Point defects in crystals that contain aluminium: change in volume per atom, distance to the site's neighbours and maximum gap near the Fermi level

The table lists the change in volume per atom, distance to the site's neighbours and maximum gap near the Fermi level of 12 point defects in crystals that contain aluminium, calculated with PBEsol in GPAW.

| crystal | crystal structure | defect | change in volume (%) | mean distance to neighbours (Å) | max. gap near the Fermi level (eV) |
|---|---|---|---|---|---|
| LaYAl2O6 | R32 | Cd-doped, cell of 40 atoms | 4.066 | 2.14 | 4.42 |
| Al2B3P5 | Cm | Hg-doped, cell of 30 atoms | 4.636 | 2.43 | 0.64 |
| Al2O3 | C2/m | 8.33% F | 2.581 | 1.95 | 2.97 |
| Al2GaAs3 | P3m1 | S-doped, cell of 24 atoms | −0.291 | 2.47 | 0.73 |
| LiAlH4 | P-43m | Co-doped, cell of 48 atoms | −1.563 | 1.54 | 1.12 |
| ZnAl2O4 | spinel | 25% Si | 1.861 | 1.82 | 2.92 |
| Al6As5P | P3m1 | Be-doped, cell of 36 atoms | −1.546 | 2.28 | 1.08 |
| AlInCu2O4 | C2/m | 25% Cl | 19.397 | 2.64 | 0.21 |
| AlGa2As3 | Cmc2_1 | Te-doped, cell of 24 atoms | 2.958 | 2.70 | 0.67 |
| GaAlAs2 | Cm | 25% Se, −0.8% biaxial strain in the (100) plane | 2.336 | 2.53 | 0.26 |
| AlIn2AsP2 | I-4m2 | S-doped, cell of 30 atoms | −0.305 | 2.60 | 0.88 |
| InAlSb2 | R3m | 25% Cd, −1% biaxial strain in the (0001) plane | 1.251 | 2.74 | 0.25 |

With 4.42 eV, the maximum gap near the Fermi level of Cd-doped LaYAl2O6 is the largest in the set. With 0.21 eV, that of AlInCu2O4 with 25% Cl is the smallest. Crystals with a larger distance to the site's neighbours tend to have a smaller maximum gap near the Fermi level, although not without exception.

Compared with Co-doped LiAlH4, Cd-doped LaYAl2O6 has a larger distance to the site's neighbours (2.14 Å against 1.54 Å) and nevertheless a larger maximum gap near the Fermi level (4.42 eV against 1.12 eV). The mean maximum gap near the Fermi level is 2.63 eV over the 4 entries that contain oxygen and 0.70 eV over all other entries.